Table of volume per atom and density for crystals of space group Cmmm

What follows are calculated volume per atom and density for 9 crystals of space group Cmmm. I did the calculations in VASP 6.6.1 at the PBE level. The mean atomic mass I list is simply worked out from the formula of each crystal.

| crystal | volume per atom (Å³) | density (g/cm³) | mean atomic mass (u) |
|---|---|---|---|
| NbSnSe4 | 27.1 | 5.385 | 88 |
| PtS2 | 19.0 | 7.563 | 86 |
| Ta2Al5 | 17.4 | 6.793 | 71 |
| Ti5W | 17.0 | 6.908 | 71 |
| AlIn3N4 | 11.9 | 7.431 | 53 |
| RuSi4 | 15.7 | 4.517 | 43 |
| LiSc3 | 23.9 | 2.465 | 35 |
| MgTi2N | 15.1 | 3.690 | 34 |
| AlC | 11.0 | 2.932 | 19 |

I see a general trend: a larger volume per atom usually comes with a higher mean atomic mass. LiSc3 and Ti5W don't fit the trend. Although LiSc3 has the larger volume per atom (23.9 Å³ versus 17.0 Å³), its mean atomic mass is lower: 35 u against 71 u. Of all the crystals here, NbSnSe4 has the largest volume per atom, 27.1 Å³, and AlC the smallest volume per atom, 11.0 Å³. The 3 crystals that contain aluminium have a mean volume per atom of 13.4 Å³. For the others it is 19.6 Å³. PBE usually gives volumes slightly larger than measured, and so densities slightly too low.